# Crystals of space group P4/mmm: density of states near the Fermi level and bulk modulus

All density of states near the Fermi level and bulk modulus values in the following table come from PBEsol calculations in the unnamed plane-wave code. The table covers 9 crystals of space group P4/mmm.

```
crystal   DOS within 0.2 eV of the Fermi level (states/eV per atom)  bulk modulus (GPa)
TaIr                                                            0.7              299.07
AlInIr6                                                         1.0              290.68
TaPt                                                            0.6              272.40
TaRh                                                            0.7              260.99
AlInPt6                                                         0.7              238.87
Al3RhIr2                                                        0.2              235.54
Al3Ni2Rh                                                        0.4              185.13
AlInAu6                                                         0.3              149.51
Al2SbAs                                                         0.5               75.38
```

On the whole, bulk modulus rises with density of states near the Fermi level in this table, though not in every case. Among the exceptions I count Al2SbAs and Al3RhIr2. Here the crystal with the higher density of states near the Fermi level, Al2SbAs (0.5 states/eV per atom against 0.2 states/eV per atom), has the lower bulk modulus (75.38 GPa against 235.54 GPa). The density of states near the Fermi level ranges from 0.2 states/eV per atom for Al3RhIr2 up to 1.0 states/eV per atom for AlInIr6.